**Crystals that contain silicon: density of states near the Fermi level and Fermi velocity**

This table holds calculated density of states near the Fermi level and Fermi velocity for 15 crystals that contain silicon. The method is RPBE, and the program is VASP 6.6.1.

```
crystal     structure  DOS within 0.2 eV of the Fermi level (states/eV per atom)  mean Fermi velocity (×10⁵ m/s)
CoSi        CsCl type                                                       0.79                           2.517
MoSiC2            R3m                                                       0.40                           2.982
CoRe2Si         F-43m                                                       0.59                           3.178
TaSiC2            R3m                                                       0.39                           3.611
CoW2Si          F-43m                                                       0.50                           3.673
RuSi2        fluorite                                                       0.78                           5.432
PtIrSi2        P4/mmm                                                       0.66                           5.574
SrSi2          P6/mmm                                                       0.61                           6.299
NiSi        CsCl type                                                       0.34                           6.739
CoSi2        fluorite                                                       0.36                           7.267
TaSi2          I4/mmm                                                       0.28                           7.569
GaAgSi   half-Heusler                                                       0.30                           9.110
GaAuSi   half-Heusler                                                       0.36                          10.050
Pt2Si          I4/mmm                                                       0.26                          10.404
SiC           WC type                                                       0.28                          10.849
```

By and large, the crystals with the higher density of states near the Fermi level are those with the lower Fermi velocity. Compare RuSi2 with MoSiC2. With 0.78 states/eV per atom, RuSi2 has the higher density of states near the Fermi level (against 0.40 states/eV per atom), yet its Fermi velocity of 5.432 ×10⁵ m/s is higher than the 2.982 ×10⁵ m/s of MoSiC2. Density of states near the Fermi level ranges from 0.26 states/eV per atom for Pt2Si to 0.79 states/eV per atom for CoSi.